For 13 crystals of three elements, the effective electron mass and band gap were calculated with optB88-vdW, using SIESTA 5.4.2. The results are given in the following table. The calculations used structures that had previously been relaxed with PBEsol. Unlike the other columns, the mean atomic mass was derived from the formula of each crystal rather than calculated.

| crystal | electron mass (mₑ) | mean atomic mass (u) | band gap (eV) |
|---|---|---|---|
| TiGe2O6 (C2) | 1.354 | 32 | 4.074 |
| Rb4RuS4 (P-43m) | 1.092 | 63 | 0.304 |
| Ta3SbO10 (Pmm2) | 0.613 | 59 | 1.008 |
| Ba2SrF6 (P-3m1) | 0.481 | 53 | 6.679 |
| Ca2In2O5 (Ima2) | 0.341 | 43 | 1.168 |
| Mg5Cd2O7 (R-3m) | 0.321 | 33 | 2.275 |
| HfSn3O8 (P2) | 0.272 | 55 | 2.158 |
| AlGa4N5 (R-3m) | 0.254 | 38 | 0.922 |
| MgZn2O3 (Cc) | 0.245 | 34 | 1.803 |
| Ga3As2P (P3m1) | 0.084 | 65 | 0.788 |
| Cd5Te4Se (R3m) | 0.050 | 115 | 0.392 |
| AlInAs2 (P3m1) | 0.049 | 73 | 0.544 |
| InAlSb2 (Cm) | 0.041 | 96 | 0.517 |

The band gap was largest for Ba2SrF6, at 6.679 eV, and smallest for Rb4RuS4, at 0.304 eV. A tendency was apparent for the mean atomic mass to be lower in crystals whose band gap was larger. A comparison of Ba2SrF6 and MgZn2O3 gave a contrary result: Ba2SrF6 had a larger band gap (6.679 eV, against 1.803 eV for MgZn2O3), but its mean atomic mass was higher (53 u, against 34 u).